**Table of electron affinity, ionisation energy and band gap for single layers**

The table below lists the electron affinity, ionisation energy and band gap I have calculated so far for 11 single layers, using HSE06 in VASP 6.6.1. I did not relax the structures in this step. They come from an earlier relaxation with PBE+D3(BJ).

```
crystal,electron affinity (eV),ionisation energy (eV),band gap (eV)
As2Te3,4.036,5.05,1.014
CdCl2,3.561,8.95,5.386
WMoTe4,3.435,5.09,1.655
MoTeSe,3.501,5.35,1.853
ZrSe2,4.965,6.03,1.061
HfS2,4.899,6.93,2.029
CrGeTe3,4.174,5.16,0.989
WS2,3.630,6.06,2.434
PtSnS4,4.610,6.76,2.147
LiCuBr2,2.582,6.71,4.133
ZrS2,5.042,6.96,1.917
```

CdCl2 comes out with the largest band gap in the table, 5.386 eV, while the smallest band gap, 0.989 eV, belongs to CrGeTe3. I see a general tendency for a larger band gap to go with a higher ionisation energy. The trend does not hold for WS2 and ZrS2. Although the band gap of WS2 is larger (2.434 eV compared with 1.917 eV), its ionisation energy of 6.06 eV is lower than the 6.96 eV of ZrS2. Averaged over the 4 crystals that contain tellurium, the band gap is 1.378 eV. For the rest it is 2.730 eV.